Calculated minimum direct gap, formation energy and mean nearest-neighbour distance (method revTPSS, code VASP) are tabulated for 12 crystals of three elements.

\begin{tabular}{lrrrr}
\hline
crystal & structure & minimum direct gap (eV) & formation energy (eV/atom) & mean nearest-neighbour distance (Å) \\
\hline
AlIn4Sb5 & I-4m2 & 0.150 & -0.0323 & 2.79 \\
Pb2SeS & P4/mmm & 0.273 & -0.5407 & 3.03 \\
Pb3Te2Se & I4/mmm & 0.489 & -0.4261 & 3.14 \\
Pb3Te2S & P-3m1 & 0.675 & -0.4355 & 3.12 \\
BiSbSe3 & Cc & 0.718 & -0.2874 & 2.71 \\
Cd4Te3Se & P-43m & 0.752 & -0.3974 & 2.75 \\
Mg2PBr & P-6m2 & 0.983 & -0.7843 & 2.66 \\
NaMgSb & P4/nmm & 1.234 & -0.5504 & 3.00 \\
In2CdS4 & spinel & 1.482 & -0.6155 & 2.58 \\
AgHF2 & R-3m & 1.667 & -1.1058 & 1.48 \\
HfPbO3 & P4mm & 2.633 & -2.6023 & 2.14 \\
NaHF2 & R-3m & 7.479 & -2.1486 & 1.44 \\
\hline
\end{tabular}

- Pb3Te2Se has the largest mean nearest-neighbour distance in the table (3.14 Å), and NaHF2 has the smallest mean nearest-neighbour distance (1.44 Å).
- Where the mean nearest-neighbour distance is larger, the minimum direct gap is usually smaller.
- The trend does not hold for Pb3Te2S compared with AlIn4Sb5. With a mean nearest-neighbour distance of 3.12 Å against 2.79 Å, Pb3Te2S still has the larger minimum direct gap, 0.675 eV against 0.150 eV.